None of the values in this table are measured. The maximum atomic spin moments of these 13 crystals of four elements come from AM05 calculations carried out in VASP 6.6.1. Before these calculations, the structures had been relaxed with PBE, which is not the method used for the values here. The mean atomic mass follows from the formula of each crystal and was not calculated.

| crystal | structure | max. spin moment of an atom (μB) | mean atomic mass (u) |
|---|---|---|---|
| FeCo3Ni3Pt | P4mm | 2.765 | 75.5 |
| Mn6InAuC2 | P4/mmm | 2.735 | 66.5 |
| Fe2Co2NiPd | P4/mmm | 2.735 | 65.8 |
| Fe3Co4Ni2Si3 | P-3m1 | 2.735 | 50.4 |
| ZrCrMoN3 | P3m1 | 2.383 | 46.9 |
| ZrNbCrN3 | P3m1 | 2.315 | 46.4 |
| ZrTiCrN3 | P3m1 | 2.240 | 38.9 |
| ZrFe3Mo3Ge6 | Cmm2 | 2.199 | 75.6 |
| InTlCo2Cu2 | P-6m2 | 1.305 | 94.0 |
| Co5Pd3Si2Ge2 | Pmm2 | 0.592 | 67.9 |
| VCo4Mo3Si4 | P-43m | 0.491 | 57.2 |
| TiRuPb2O6 | Pmm2 | 0.436 | 65.9 |
| K2IrMoO6 | P4/mmm | 0.419 | 46.2 |

Of all the crystals listed, FeCo3Ni3Pt has the largest maximum atomic spin moment (2.765 μB) and K2IrMoO6 the smallest (0.419 μB). If you look for a link between mean atomic mass and maximum atomic spin moment in these data, you will not find a clear one. With 65.8 u and 65.9 u, Fe2Co2NiPd and TiRuPb2O6 are almost equal in mean atomic mass, yet the maximum atomic spin moment is 2.735 μB for Fe2Co2NiPd and 0.436 μB for TiRuPb2O6.